Listed here are 6 films that contain silicon together with their work function and density of states near the Fermi level, which were computed with PBEsol+SOC using GPAW 26.7.0. The crystal structures used here had been relaxed beforehand with PBE.

```
crystal            crystal structure                     film  work function (eV)  DOS within 0.2 eV of the Fermi level (states/eV per atom)
Zr3RuW2Si3(010)                    –  12 Å, Si at the surface               3.950                                                       0.76
LaIrSi3(100)                    I4mm                    4.3 Å               4.164                                                       0.66
Zr3PtRuW2Si2(010)                  –  12 Å, Pt at the surface               4.209                                                       0.71
MoSiGe(110)                     I4mm                   11.6 Å               4.323                                                       0.54
Mo3Si2Ge4(001)                     –  12 Å, Si at the surface               4.458                                                       0.54
Rh3SiGe2(001)                      –  10 Å, Si at the surface               4.668                                                       0.54
```

The work function and the density of states near the Fermi level tend to move in opposite directions: where the work function is larger, the density of states near the Fermi level is mostly lower. This is not without exceptions. Zr3PtRuW2Si2(010), whose work function of 4.209 eV is larger than that of LaIrSi3(100) (4.164 eV), has a density of states near the Fermi level of 0.71 states/eV per atom, which is higher than the 0.66 states/eV per atom of LaIrSi3(100).